## Density and volume per atom for a set of crystals that contain oxygen

Listed here are density and volume per atom for 13 crystals that contain oxygen. They were obtained from calculations with VASP at the vdW-DF2 level. The mean atomic mass requires no calculation beyond the formula of each crystal.

| crystal | mean atomic mass (u) | density (g/cm³) | volume per atom (Å³) |
|---|---|---|---|
| TiO2 (P4_2/mnm) | 26.6 | 4.0 | 11.1 |
| TiO (WC type) | 31.9 | 5.1 | 10.3 |
| HfO2 (rutile) | 70.2 | 8.8 | 13.2 |
| Ca3PbO (Pm-3m) | 68.7 | 4.8 | 24.0 |
| BPO4 (I-4) | 17.6 | 2.7 | 10.9 |
| CdO (rock salt) | 64.2 | 7.3 | 14.5 |
| Cu2O (Pn-3m) | 47.7 | 5.5 | 14.4 |
| MgO2 (Pa-3) | 18.8 | 3.1 | 10.0 |
| SnO2 (rutile) | 50.2 | 6.3 | 13.2 |
| NiO (rock salt) | 37.3 | 6.2 | 10.1 |
| BaO (rock salt) | 76.7 | 5.5 | 23.2 |
| Al2O3 (R-3c) | 20.4 | 3.8 | 9.0 |
| BaO2 (I4/mmm) | 56.4 | 5.1 | 18.2 |

HfO2 has the highest density in this set (8.8 g/cm³). The lowest value is that of BPO4 (2.7 g/cm³). In general, the density is higher where the mean atomic mass is higher. The relation is a tendency, not a rule. Ca3PbO and NiO do not follow this tendency. Ca3PbO has the higher mean atomic mass (68.7 u against 37.3 u), but its density (4.8 g/cm³) is lower than that of NiO (6.2 g/cm³). The volume per atom of Ca3PbO is 24.0 Å³, against 10.1 Å³ for NiO. This outweighs the heavier atoms of Ca3PbO, so Ca3PbO is the less dense of the two, density being mean atomic mass over volume per atom.